## Maximum shift of a host atom and outward shift of the neighbours for point defects in crystals that contain manganese

I ran PBEsol calculations in VASP for 7 point defects in crystals that contain manganese, and the table gives the resulting maximum shift of a host atom and outward shift of the neighbours.

| crystal | crystal structure | defect | max. shift of a host atom (Å) | mean outward shift of neighbours (Å) |
|---|---|---|---|---|
| MnIn2O4 | spinel | Mn-on-In antisite, cell of 28 atoms | 0.2 | -0.121 |
| Mn2SeS | R-3m | S-on-Se antisite, cell of 28 atoms | 0.1 | -0.116 |
| Mn2FeSe2S | P3m1 | Mn-on-S antisite, cell of 24 atoms | 0.5 | -0.060 |
| MnSi | P2_13 | Si vacancy, cell of 31 atoms | 0.1 | -0.029 |
| MnAu | CsCl type | Mn-on-Au antisite, cell of 32 atoms | 0.1 | -0.011 |
| Mn2SO | R-3m | Mn vacancy, cell of 27 atoms | 0.2 | 0.105 |
| MnNiO3 | R-3 | Mn vacancy, cell of 39 atoms | 0.2 | 0.139 |

- The outward shift of the neighbours does not follow the maximum shift of a host atom in any recognisable pattern here.
- Of the crystals listed, 3 contain oxygen. Their mean outward shift of the neighbours is 0.041 Å, while the others have a mean of -0.054 Å.
- The Mn-on-In antisite in MnIn2O4 shows the smallest outward shift of the neighbours (-0.121 Å), and the Mn vacancy in MnNiO3 the largest (0.139 Å).